**Calculated maximum zone-centre phonon frequency without LO shift, formation energy and lattice parameter c for crystals of space group R3m that contain bromine**

Here are 6 crystals of space group R3m that contain bromine together with their maximum zone-centre phonon frequency without LO shift, formation energy and lattice parameter c. These values are calculated, not measured: the method is PBE+D3(BJ), and the program is the unnamed code.

| crystal | max. phonon at Γ, no LO shift (cm⁻¹) | formation energy (eV/atom) | c (Å) |
|---|---|---|---|
| Hg2AsBr | 186.1 | -0.1391 | 21.81 |
| Cd2AsBr | 207.6 | -0.3198 | 21.34 |
| Zn2AsBr | 263.1 | -0.3533 | 20.36 |
| ZnCuAsBr | 263.3 | -0.1593 | 20.98 |
| Zn2PBr | 355.1 | -0.4138 | 20.37 |
| Hg2BrN | 460.0 | 0.4128 | 21.96 |

If we sort by formation energy, Hg2BrN comes out on top with 0.4128 eV/atom and Zn2PBr ends up last with -0.4138 eV/atom. There is a clear tendency here: where the lattice parameter c is larger, the formation energy is usually higher too. An exception appears with Cd2AsBr and ZnCuAsBr. Although Cd2AsBr has the larger lattice parameter c (21.34 Å against 20.98 Å), its formation energy of -0.3198 eV/atom is lower than the -0.1593 eV/atom of ZnCuAsBr. The 3 crystals that contain zinc have a mean formation energy of -0.3088 eV/atom. For the others, the mean is -0.0154 eV/atom.